Calculations with PBE in VASP were performed for 20 manganese-doped crystals, and the resulting distance to the site's neighbours and change in volume per atom are collected in the table below.

\begin{tabular}{lrrrr}
\hline
crystal & crystal structure & defect & mean distance to neighbours (Å) & change in volume (\%) \\
\hline
Mg3FeB8 & Cmmm & Mn-doped, cell of 24 atoms & 2.38 & -2.17 \\
ScF3 & ReO3 type & Mn-doped, cell of 32 atoms & 1.97 & -1.66 \\
Hg2TeSe & P3m1 & Mn-doped, cell of 36 atoms & 2.65 & -1.11 \\
Mo & bcc & Mn-doped, cell of 32 atoms & 2.74 & -0.59 \\
ZrTaC2 & P4/mmm & Mn-doped, cell of 32 atoms & 2.31 & -0.38 \\
KAg2SbS4 & I-42m & Mn-doped, cell of 32 atoms & 2.38 & -0.29 \\
Ir2P & antifluorite & Mn-doped, cell of 24 atoms & 2.47 & -0.23 \\
AlFe3 & Fm-3m & Mn-doped, cell of 32 atoms & 2.48 & -0.08 \\
VCo2Sn & Heusler & Mn-doped, cell of 32 atoms & 2.63 & -0.07 \\
Fe & bcc & Mn-doped, cell of 32 atoms & 2.44 & -0.06 \\
AlRu & CsCl type & Mn-doped, cell of 32 atoms & 2.65 & 0.06 \\
V3Co & Pm-3n & Mn-doped, cell of 32 atoms & 2.59 & 0.14 \\
Ti3SeS2 & P-6m2 & Mn-doped, cell of 24 atoms & 2.56 & 0.21 \\
CoNi2Si6 & P-3m1 & Mn-doped, cell of 36 atoms & 2.32 & 0.44 \\
ZnCd2S3 & P3m1 & Mn-doped, cell of 24 atoms & 2.46 & 0.47 \\
TaNbCo4 & F-43m & Mn-doped, cell of 24 atoms & 2.36 & 0.51 \\
MgZnO2 & R3m & Mn-doped, cell of 28 atoms & 2.05 & 0.56 \\
Cu & fcc & Mn-doped, cell of 27 atoms & 2.58 & 0.83 \\
LiTaO3 & R3c & Mn-doped, cell of 40 atoms & 2.22 & 1.59 \\
AgCl & rock salt & Mn-doped, cell of 32 atoms & 2.56 & 1.72 \\
\hline
\end{tabular}

The values of the distance to the site's neighbours and of the change in volume per atom show no evident relation to each other in this table. For Mn-doped V3Co and Mn-doped AgCl, the distance to the site's neighbours is almost equal (2.59 Å and 2.56 Å), while the change in volume per atom is clearly not (0.14 % and 1.72 %). Of the crystals listed, Mn-doped Mo has the largest distance to the site's neighbours, at 2.74 Å, and Mn-doped ScF3 the smallest, at 1.97 Å.